### Computed values for films with (100) faces: surface energy and work function

This table lists the surface energy and work function of 13 films with (100) faces. All values were calculated with PBE in Quantum ESPRESSO 7.5.

| crystal | crystal structure | film | surface energy (J/m²) | work function (eV) |
|---|---|---|---|---|
| IrMo(100) | Pmma | 8.9 Å | 2.5 | 4.83 |
| CrFeBP(100) | Pmn2_1 | 3.4 Å | 1.5 | 4.77 |
| CoPdSi2(100) | P2_1 | 4.6 Å | 0.9 | 4.71 |
| NbAsP(100) | C2/m | 12.1 Å | 1.5 | 4.58 |
| NiPtSi2(100) | Pmn2_1 | 3.5 Å | 1.5 | 4.57 |
| HfCo2Si2(100) | I4/mmm | 9.3 Å | 2.6 | 4.57 |
| Al2CoNi(100) | P2_1 | 13.8 Å | 1.8 | 4.55 |
| TiCo2MoSi2(100) | Pmn2_1 | 7.2 Å | 2.9 | 4.53 |
| CoCuGe2(100) | Pmn2_1 | 7.1 Å | 1.3 | 4.52 |
| Al4CuRu(100) | I422 | 9.0 Å | 1.6 | 4.29 |
| Ti4CN(100) | Cmmm | 3.5 Å | 2.5 | 3.78 |
| Ca2MgPdPt(100) | Imm2 | 4.3 Å | 0.8 | 3.22 |
| LaSi2(100) | I4_1/amd | 4.3 Å | 1.0 | 2.91 |

In this table, knowing the work function of a crystal tells you little about its surface energy. The two are not clearly linked.